# Films with (11-20) faces that contain nitrogen compared by electron affinity and minimum direct gap

Calculations with HSE06@PBE in GPAW give the electron affinity and minimum direct gap of 15 films with (11-20) faces that contain nitrogen, collected in the table below. These values rest on structures that had already been relaxed with a different method, PBEsol.

| crystal | crystal structure | film | electron affinity (eV) | minimum direct gap (eV) |
|---|---|---|---|---|
| AlBN2(11-20) | P3m1 | 8.6 Å | 2.099 | 3.91 |
| GaAlN2(11-20) | P3m1 | 6.3 Å | 3.228 | 3.52 |
| GaBN2(11-20) | R3m | 7.2 Å | 2.875 | 3.13 |
| GaAl3N4(11-20) | P3m1 | 4.7 Å | 3.231 | 3.04 |
| MgSiN2(11-20) | R3m | 6.2 Å | 2.864 | 2.99 |
| Al5Ga3In2N10(11-20) | – | 8 Å, In at the surface | 3.555 | 2.57 |
| Al3InN4(11-20) | P3m1 | 8.0 Å | 3.621 | 2.52 |
| Al2GaInN4(11-20) | P3m1 | 6.5 Å | 3.798 | 2.51 |
| Ga5In3Bi2N10(11-20) | – | 8 Å, Bi at the surface | 2.973 | 2.44 |
| Li4NCl(11-20) | R-3m | 5.4 Å | 1.479 | 2.41 |
| AlIn3N4(11-20) | P3m1 | 3.4 Å | 4.001 | 2.40 |
| InAlN2(11-20) | P3m1 | 6.6 Å | 4.027 | 2.17 |
| Ca2BrN(11-20) | R-3m | 5.5 Å | 2.053 | 1.57 |
| GaN(11-20) | R-3m | 9.4 Å | 3.496 | 1.38 |
| NaSnN(11-20) | P6_3mc | 8.3 Å | 2.744 | 1.20 |

No clear pattern links electron affinity and minimum direct gap among these crystals. Looking at electron affinity alone, InAlN2(11-20) leads with 4.027 eV, and Li4NCl(11-20) trails with 1.479 eV. Take Al5Ga3In2N10(11-20) and GaN(11-20). Their electron affinities almost coincide at 3.555 eV and 3.496 eV, but their minimum direct gaps, 2.57 eV and 1.38 eV, are clearly apart. For electron affinity, the 6 crystals that contain indium average 3.663 eV, against 2.674 eV for the others.